**Maximum gap near the Fermi level and maximum atomic spin moment across point defects in crystals that contain oxygen**

This table covers 15 point defects in crystals that contain oxygen. It shows maximum gap near the Fermi level and maximum atomic spin moment. These were computed with HSE06, using VASP 6.6.1. Before these calculations, the structures had been relaxed with PBE.

| crystal | crystal structure | defect | max. gap near the Fermi level (eV) | max. spin moment of an atom (μB) |
|---|---|---|---|---|
| LuBi2ClO4 | P4/mmm | Bi interstitial, cell of 33 atoms | 0.4 | 0.489 |
| GeSnO4 | Cmmm | Ge vacancy, cell of 23 atoms | 0.8 | 0.588 |
| MgRh2O4 | spinel | Rh vacancy, cell of 27 atoms | 1.0 | 0.623 |
| MnNiO3 | R-3 | 25% Mg | 1.1 | 3.183 |
| AlInCu2O4 | P-3m1 | Cu-on-In antisite, cell of 32 atoms | 1.2 | 0.890 |
| CrBiO3 | R32 | O vacancy (6-fold site), cell of 29 atoms | 1.6 | 3.651 |
| TiO2 | Pnnm | 12.5% H, −1.5% biaxial strain in the (100) plane | 2.2 | 0.455 |
| YNbO4 | P2_1 | Y interstitial, cell of 25 atoms | 2.2 | 0.682 |
| Y2O3 | R-3c | Hg-doped, cell of 30 atoms | 3.4 | 0.137 |
| Mg3ZnO4 | Pm-3m | Zn vacancy, cell of 31 atoms | 3.7 | 0.166 |
| La5YO9 | P3m1 | 6.67% Zr | 4.9 | 0.077 |
| La2O3 | P-3m1 | Ba-doped, cell of 30 atoms | 5.1 | 0.109 |
| LuTaO4 | P2/c | Zr-doped, cell of 24 atoms | 5.3 | 0.307 |
| HfSiO4 | F-43m | In-doped, cell of 24 atoms | 5.6 | 0.102 |
| HfO2 | P4_2/nmc | Y-doped, +0.75% biaxial strain in the (001) plane, cell of 24 atoms | 6.0 | 0.079 |

The O vacancy in CrBiO3 has the largest maximum atomic spin moment, at 3.651 μB. La5YO9 with 6.67% Zr has the smallest, at 0.077 μB. As a rule, a larger maximum atomic spin moment comes with a smaller maximum gap near the Fermi level. The rule is not strict. The tendency does not hold for the O vacancy in CrBiO3 and the Bi interstitial in LuBi2ClO4. The maximum atomic spin moment is 3.651 μB for the O vacancy in CrBiO3 and 0.489 μB for the Bi interstitial in LuBi2ClO4. The maximum gap near the Fermi level is 1.6 eV for the O vacancy in CrBiO3 and 0.4 eV for the Bi interstitial in LuBi2ClO4, so larger for the O vacancy in CrBiO3.